Here we look at 8 crystals of three elements. Their minimum optical phonon frequency, minimum direct gap, maximum zone-centre phonon frequency without LO shift and volume per atom were calculated with PBEsol in VASP and are given in the table.

| crystal | structure | min. optical phonon at Γ (cm⁻¹) | minimum direct gap (eV) | max. phonon at Γ, no LO shift (cm⁻¹) | volume per atom (Å³) |
|---|---|---|---|---|---|
| LuVSe4 | I4_1/amd | −34.2 | 0.4 | 394.07 | 25.9 |
| In5AsP4 | I-4 | 66.7 | 0.4 | 332.70 | 25.9 |
| KCuTe | P4/nmm | −37.9 | 0.7 | 149.82 | 26.3 |
| K5AgSe3 | P-62m | 24.9 | 1.1 | 173.00 | 35.7 |
| HfNiGe | half-Heusler | 200.1 | 1.2 | 249.57 | 16.1 |
| KSnF3 | cubic perovskite | −166.2 | 1.5 | 137.83 | 20.1 |
| Ga3AlN4 | P-4m2 | 148.2 | 2.2 | 751.66 | 11.1 |
| LiHO | R3m | 365.5 | 4.7 | 3528.20 | 7.5 |

The volume per atom spans from 7.5 Å³ for LiHO to 35.7 Å³ for K5AgSe3. On the whole, the minimum direct gap goes down as the volume per atom goes up: where the volume per atom is larger, the minimum direct gap tends to be smaller.

The tendency does not hold everywhere. Compare K5AgSe3 and LuVSe4: the volume per atom is 35.7 Å³ for K5AgSe3 and 25.9 Å³ for LuVSe4, while the minimum direct gap is 1.1 eV for K5AgSe3 and 0.4 eV for LuVSe4, so the minimum direct gap of K5AgSe3 is larger. Among the crystals that contain potassium, 3 in all, the mean volume per atom is 27.4 Å³, while the remaining crystals average 17.3 Å³. In the table, a negative phonon frequency stands for an imaginary one. An imaginary frequency means that the structure is not stable in this form.